The table below lists density of states near the Fermi level, formation energy and band gap for 7 crystals of space group P-42m. All values were calculated at the PBE level with VASP. Band gaps from PBE are usually smaller than measured values.

| crystal | DOS within 0.2 eV of the Fermi level (states/eV per atom) | formation energy (eV/atom) | band gap (eV) |
|---|---|---|---|
| Cu2AuAsS4 | 0.47 | −0.0736 | 0.000 |
| Zr4H5 | 0.49 | −0.4651 | 0.000 |
| Ga2InSbN4 | 0.17 | 0.1487 | 0.000 |
| GeSnPb6 | 0.28 | 0.2412 | 0.000 |
| Mn4H5 | 0.45 | 0.0628 | 0.000 |
| Cu2AuAsSe4 | 0.56 | −0.0695 | 0.000 |
| Ti4H5 | 0.58 | −0.3985 | 0.000 |

The formation energy ranges from −0.4651 eV/atom for Zr4H5 to 0.2412 eV/atom for GeSnPb6. A higher formation energy mostly goes with a lower density of states near the Fermi level in this set. The tendency does not hold for GeSnPb6 compared with Ga2InSbN4. With a higher formation energy (0.2412 eV/atom, against 0.1487 eV/atom for Ga2InSbN4), GeSnPb6 has a higher density of states near the Fermi level, 0.28 states/eV per atom against 0.17 states/eV per atom.